We look at the volume per atom, density and formation energy of 14 crystals of three elements. The numbers are calculated, not measured. The method is r2SCAN, and the program is VASP 6.6.1. The column for mean atomic mass comes from the chemical formula alone.

| crystal | structure | volume per atom (Å³) | density (g/cm³) | formation energy (eV/atom) | mean atomic mass (u) |
|---|---|---|---|---|---|
| ZrHf3Si4 | Pc | 17.073 | 9.0 | −0.8858 | 92 |
| SrZrO3 | Cmcm | 13.966 | 5.4 | −3.6383 | 45 |
| SnSiO4 | C222_1 | 16.076 | 3.6 | −2.2391 | 35 |
| Hf3SnO8 | Cmmm | 10.707 | 10.1 | −3.2772 | 65 |
| In8AgAu | C222 | 25.076 | 8.1 | −0.0864 | 122 |
| Cu3SbS4 | Amm2 | 18.635 | 4.9 | −0.2643 | 55 |
| GaAg6Sb | Pmm2 | 18.230 | 9.5 | 0.0351 | 105 |
| Al9CoNi5 | R3 | 13.461 | 4.9 | −0.6132 | 40 |
| CaNiH3 | cubic perovskite | 8.591 | 3.9 | −0.5207 | 20 |
| Si5Ge6Sn | P3m1 | 22.521 | 4.3 | 0.0683 | 58 |
| Si7Ge3Pb2 | Cm | 23.268 | 4.9 | 0.2023 | 69 |
| Si3Ge4Sn | Cc | 22.939 | 4.5 | 0.0746 | 62 |
| ScIn2N3 | P3m1 | 15.229 | 5.8 | −0.7212 | 53 |
| TiRuO4 | P-42_1m | 10.476 | 5.6 | −2.2271 | 35 |

A higher formation energy usually means a larger volume per atom in this table. The link is a tendency, not an exact one. CaNiH3 and SnSiO4 do not fit the tendency. CaNiH3 has a higher formation energy (−0.5207 eV/atom, against −2.2391 eV/atom for SnSiO4). Its volume per atom is smaller all the same (8.591 Å³, against 16.076 Å³). The 3 crystals that contain germanium have a mean volume per atom of 22.909 Å³. The others have a mean of 15.229 Å³.